Calculations with PBE in VASP provided the defect formation energy, maximum gap near the Fermi level and maximum shift of a host atom for the 7 point defects in crystals that contain aluminium in the following table.

```
crystal      crystal structure                                                                       defect  defect formation energy (eV)  max. gap near the Fermi level (eV)  max. shift of a host atom (Å)
Al2AsP                   P-4m2                                           P-on-As antisite, cell of 32 atoms                          -0.3                               1.307                            0.1
AlP                       Imm2  P-on-Al antisite, +0.8% biaxial strain in the (110) plane, cell of 32 atoms                           4.3                               0.819                            0.1
Al4GaAs5                   R3m                                            Al interstitial, cell of 31 atoms                           3.3                               0.313                            0.2
Al3Ga2In3N8               P3m1                          N vacancy (next to 1 Ga and 3 In), cell of 47 atoms                           1.2                               0.339                            0.3
CdAl2O4                 spinel                                             H interstitial, cell of 29 atoms                           2.6                               2.457                            0.4
Al3SbP2                     Cc                            Sb-on-Al antisite (site 1 of 3), cell of 36 atoms                           2.4                               0.508                            0.4
Al6PN5                      Cm                                   Al vacancy (site 2 of 6), cell of 35 atoms                           1.9                               1.143                            0.6
```

Sorting the entries by defect formation energy gives no recognizable pattern in the maximum gap near the Fermi level. Of all entries, the H interstitial in CdAl2O4 has the largest maximum gap near the Fermi level (2.457 eV) and the Al interstitial in Al4GaAs5 the smallest (0.313 eV).

For these neutral defects, the energies assume that atoms are exchanged with the pure elements.